### Table of formation energy, minimum direct gap, density and mean nearest-neighbour distance for crystals of space group R3m

The table below lists the formation energy, minimum direct gap, density and mean nearest-neighbour distance of 14 crystals of space group R3m, calculated with LDA in CP2K.

```
crystal      formation energy (eV/atom)  minimum direct gap (eV)  density (g/cm³)  mean nearest-neighbour distance (Å)
Al2InBP4                         -0.231                    0.347             3.32                                 2.23
Cd2SnPb2S5                       -0.573                    0.469             6.86                                 2.77
Al2Ga2As3P                       -0.443                    1.148             4.30                                 2.40
Al2Ga2Sb3As                      -0.214                    0.377             4.95                                 2.56
GaInS2                           -0.672                    0.825             4.57                                 2.41
ScBN2                            -1.060                    2.533             3.64                                 1.69
ZrSiC2                            0.055                    0.932             4.64                                 1.95
GeSnSeS                          -0.346                    0.201             5.62                                 2.69
Al7As5P2                         -0.533                    2.128             3.43                                 2.40
Y2Al2GaN5                        -1.365                    2.252             4.70                                 1.96
Al5SbAs2P2                       -0.451                    0.786             3.46                                 2.41
Sc2Al2GaN5                       -1.577                    2.977             3.97                                 1.93
Mg2ZnCd2Te5                      -0.546                    1.042             5.06                                 2.73
Mg2Zn3S5                         -1.120                    2.173             3.35                                 2.33
```

Ordering the crystals by mean nearest-neighbour distance shows that the minimum direct gap mostly runs the other way. Those with a larger mean nearest-neighbour distance usually have a smaller minimum direct gap. A counterexample is provided by Mg2ZnCd2Te5 and Al2InBP4. The former has the larger mean nearest-neighbour distance, 2.73 Å as opposed to 2.23 Å, but the larger minimum direct gap, 1.042 eV as opposed to 0.347 eV. Not all of these crystals need exist in practice. Calculations of this kind cannot show whether they can be made, and some exist only on paper.